## Crystals that contain nitrogen compared by densities of states near the Fermi level

Below are densities of states near the Fermi level of 14 crystals that contain nitrogen. None of the values is measured. They were computed in VASP 6.6.1 with LDA. The structures were relaxed beforehand with r2SCAN. The mean atomic mass column needs no calculation. The formula alone fixes it.

```
crystal            DOS within 0.2 eV of the Fermi level (states/eV per atom)  mean atomic mass (u)
V5CN4 (R-3m)                                                           0.749                  32.3
ZrMo3CN3 (Amm2)                                                        0.531                  54.1
VMoN2 (P-3m1)                                                          0.483                  43.7
TiTa2NbN4 (I-4m2)                                                      0.456                  69.8
Zr3N2 (R-3c)                                                           0.446                  60.3
ZrNb2N3 (P-3m1)                                                        0.426                  53.2
HfTi2CN2 (Imm2)                                                        0.376                  52.4
ZrNb2CN2 (Imm2)                                                        0.331                  52.8
TiMoN2 (P-3m1)                                                         0.319                  43.0
W2MoN3 (I4/mmm)                                                        0.306                  84.3
Hf4CN3 (R-3m)                                                          0.272                  96.0
ZrHf3CN3 (Amm2)                                                        0.266                  85.1
Ta2NbCN2 (Amm2)                                                        0.234                  82.5
Ta2NbN3 (P-6m2)                                                        0.067                  82.8
```

Sorting by mean atomic mass roughly reverses the order by density of states near the Fermi level. The crystals with a higher mean atomic mass mostly show a lower density of states near the Fermi level. ZrMo3CN3 goes against this trend. Its mean atomic mass is higher than that of TiMoN2, 54.1 u against 43.0 u. Yet its density of states near the Fermi level is higher, 0.531 states/eV per atom against 0.319 states/eV per atom. A mean density of states near the Fermi level of 0.252 states/eV per atom holds for the 3 crystals that contain tantalum. The remaining ones average 0.410 states/eV per atom.